# Calculated band gaps of crystals of space group I-42d that contain phosphorus

For this report I calculated the band gaps of 7 crystals of space group I-42d that contain phosphorus, using LDA in GPAW with local orbitals, and the results are gathered in the table below. Before these calculations, the structures were relaxed using a different method, r2SCAN. It should be said that the mean atomic mass is taken from the formula and is not an output of the calculations. With LDA, calculated band gaps tend to be smaller than the measured values.

```
crystal  band gap (eV)  mean atomic mass (u)
GaAlP2             1.5                    40
MgGeP2             1.4                    40
BeSnP2             0.9                    47
CdSiP2             1.3                    51
SiSnP2             0.0                    52
SiPbP2             0.0                    74
GePbP2             0.0                    85
```

The data suggest that the band gap tends to decrease as the mean atomic mass increases, even if not every crystal follows this. CdSiP2 goes against this. Its mean atomic mass is higher than that of BeSnP2 (51 u against 47 u), yet its band gap is larger (1.3 eV against 0.9 eV).